## Values of volume per atom, minimum optical phonon frequency and maximum zone-centre phonon frequency without LO shift for crystals of space group Imm2

For 11 crystals of space group Imm2, the volume per atom, minimum optical phonon frequency and maximum zone-centre phonon frequency without LO shift were computed with PBE using the unnamed plane-wave code, and the results are given in the table. The chemical formula fixes the mean atomic mass, so this quantity requires no calculation.

| crystal | volume per atom (Å³) | min. optical phonon at Γ (cm⁻¹) | max. phonon at Γ, no LO shift (cm⁻¹) | mean atomic mass (u) |
|---|---|---|---|---|
| Al4GaP5 | 20.886 | 92 | 439.2 | 33 |
| Al2GaAs2P | 22.624 | 95 | 413.6 | 51 |
| Zr3Sn3N8 | 13.775 | 65 | 743.9 | 53 |
| GaIn2N3 | 14.522 | 105 | 590.6 | 57 |
| LuGaO3 | 11.570 | −125 | 729.5 | 59 |
| Ga3Sb2N | 22.555 | 50 | 547.6 | 78 |
| Ga2InAs3 | 25.565 | 59 | 245.5 | 80 |
| Al2GaSb3 | 30.102 | 59 | 303.8 | 81 |
| Sc2GeTe3Se | 28.032 | −45 | 224.4 | 89 |
| CsTlBrF2 | 29.421 | −30 | 334.5 | 91 |
| GaIn2Sb3 | 34.241 | 40 | 193.0 | 111 |

Across the table, the maximum zone-centre phonon frequency without LO shift is usually lower where the volume per atom is larger. The tendency does not hold for Al2GaSb3 and Sc2GeTe3Se: Al2GaSb3 has the larger volume per atom of the two, 30.102 Å³ against 28.032 Å³, but its maximum zone-centre phonon frequency without LO shift, 303.8 cm⁻¹, is higher than that of Sc2GeTe3Se, 224.4 cm⁻¹. Of the crystals listed, GaIn2Sb3 has the largest volume per atom, at 34.241 Å³, and LuGaO3 has the smallest, at 11.570 Å³. Separating the 3 crystals that contain nitrogen from the rest gives mean volume per atom values of 16.951 Å³ and 25.305 Å³ respectively.

Imaginary phonon frequencies appear in the table with a negative sign. Their presence means that the structure, as given, is not stable.